Calculated density and elastic constant C13 of crystals of the WC type

For 11 crystals of the WC type, the table gives the density and elastic constant C13 as calculated with PET-MAD-S 1.6 in UPET 0.3.1.

<table>
<tr><th>crystal</th><th>density (g/cm³)</th><th>C13 (GPa)</th></tr>
<tr><td>CuIr</td><td>16.10</td><td>140</td></tr>
<tr><td>ZrTe</td><td>7.45</td><td>69</td></tr>
<tr><td>MoN</td><td>9.04</td><td>166</td></tr>
<tr><td>CrN</td><td>6.77</td><td>122</td></tr>
<tr><td>NbP</td><td>6.44</td><td>120</td></tr>
<tr><td>WN</td><td>16.21</td><td>252</td></tr>
<tr><td>TiCu</td><td>6.59</td><td>109</td></tr>
<tr><td>WP</td><td>12.29</td><td>199</td></tr>
<tr><td>AuRu</td><td>16.07</td><td>175</td></tr>
<tr><td>MoP</td><td>7.31</td><td>129</td></tr>
<tr><td>ZrS</td><td>5.65</td><td>77</td></tr>
</table>

A higher density generally goes with a higher elastic constant C13. An exception: ZrTe, with a higher density than NbP (7.45 g/cm³ against 6.44 g/cm³), has an elastic constant C13 of 69 GPa, which is lower than the 120 GPa of NbP. Compare WN and AuRu: density 16.21 g/cm³ and 16.07 g/cm³, elastic constant C13 252 GPa and 175 GPa. The first pair is close, the second is not. Averaged over the 3 crystals that contain nitrogen, the elastic constant C13 is 180 GPa. Averaged over the others, it is 127 GPa. In the table, WN has the highest elastic constant C13, at 252 GPa, and ZrTe has the lowest elastic constant C13, at 69 GPa.